# Crystals that contain tungsten compared by formation energy and volume per atom

We calculate the formation energy and volume per atom of 18 crystals that contain tungsten. We use r2SCAN+SOC and run the calculations in the unnamed plane-wave code. The table below shows the results.

```
crystal  structure  formation energy (eV/atom)  volume per atom (Å³)
W3Ge4       I4/mmm                      0.1373                 15.12
W4SiGe7       Imm2                      0.1048                 14.86
W2SiGe3       Amm2                      0.0612                 14.64
TaNb2W5     I4/mmm                     -0.0611                 16.57
Ti2AlW    P4_2/mmc                     -0.1502                 15.94
Ti3Zn2W     P4/mmm                     -0.1711                 15.62
W3MoN4       P-6m2                     -0.2105                 10.17
W4Si7Ge       Imm2                     -0.2222                 13.61
WMo3N4       P-6m2                     -0.3478                 10.12
AlWSe4        Cmmm                     -0.3745                 22.47
WMo3N4       P-3m1                     -0.4163                 10.01
HfW2N3      I4/mmm                     -0.4619                 10.88
ZrW2N3      I4/mmm                     -0.4651                 10.73
TiW2N3      I4/mmm                     -0.5644                 10.23
AlWS4         Cmmm                     -0.6822                 19.04
TaWN2          P-6                     -0.7584                 11.16
AlWS4         C2/m                     -0.7943                 19.01
MgWN2     P6_3/mmc                     -1.0570                  9.68
```

Compare the formation energy with the volume per atom. No clear trend links them in this set. MgWN2 shows the lowest formation energy, -1.0570 eV/atom. W3Ge4 shows the highest, 0.1373 eV/atom.